Computed density and mean nearest-neighbour distance of crystals of space group Cmce

We ran r2SCAN calculations in GPAW on 10 crystals of space group Cmce, and the table shows the resulting density and mean nearest-neighbour distance. Note on the columns: the mean atomic mass follows from the formula alone and does not depend on the calculations.

| crystal | density (g/cm³) | mean nearest-neighbour distance (Å) | mean atomic mass (u) |
|---|---|---|---|
| Ag2AuBi2 | 11.67 | 2.93 | 166.1 |
| In | 6.68 | 2.84 | 114.8 |
| RuGe2 | 8.46 | 2.53 | 82.1 |
| WBi2O6 | 9.54 | 2.04 | 77.5 |
| Sr3AlAs3 | 4.23 | 2.77 | 73.5 |
| Ga | 5.98 | 2.49 | 69.7 |
| NiGe2 | 7.63 | 2.48 | 68.0 |
| Y2WO6 | 6.56 | 2.02 | 50.8 |
| GeO | 4.80 | 1.93 | 44.3 |
| CuO | 6.44 | 1.97 | 39.8 |

Sorting the table by mean nearest-neighbour distance shows the mean atomic mass mostly rising with it, so crystals with a larger mean nearest-neighbour distance usually have a higher mean atomic mass. Ga and WBi2O6 break the pattern: Ga has the larger mean nearest-neighbour distance of the two (2.49 Å versus 2.04 Å), and still its mean atomic mass (69.7 u) is lower than that of WBi2O6 (77.5 u). Of all the crystals in the table, Ag2AuBi2 has the largest mean nearest-neighbour distance at 2.93 Å, while GeO has the smallest at 1.93 Å.